I computed the band gaps of 11 crystals of space group Cm at the PBEsol level with GPAW 26.7.0, and the table below summarizes the values. Prior to these calculations, the crystal structures were relaxed with r2SCAN. The column with the mean atomic mass is determined by the formula of each crystal rather than by the calculations.

| crystal | band gap (eV) | mean atomic mass (u) |
|---|---|---|
| In3SbAs2 | 0.0 | 103 |
| Cd4TeSe2S | 0.3 | 96 |
| Ga5InSb5As | 0.0 | 96 |
| SiGe2Pb | 0.0 | 95 |
| In8SbAs6P | 0.0 | 95 |
| ZnHgS2 | 0.4 | 83 |
| HfSnS3O | 0.2 | 68 |
| Nb4AsP3 | 0.0 | 67 |
| BaSrHfTiO6 | 2.4 | 55 |
| AlGaInP3 | 1.5 | 51 |
| Sc2SiSnO7 | 4.0 | 32 |

The band gap and the mean atomic mass mostly move in opposite directions in this table: a larger band gap usually goes with a lower mean atomic mass. This does not hold for Cd4TeSe2S and Nb4AsP3. Although the band gap of Cd4TeSe2S is larger (0.3 eV compared with 0.0 eV), its mean atomic mass of 96 u is higher than the 67 u of Nb4AsP3. Averaged over the 3 crystals that contain oxygen, the band gap is 2.2 eV. For the remaining crystals, the mean is 0.3 eV.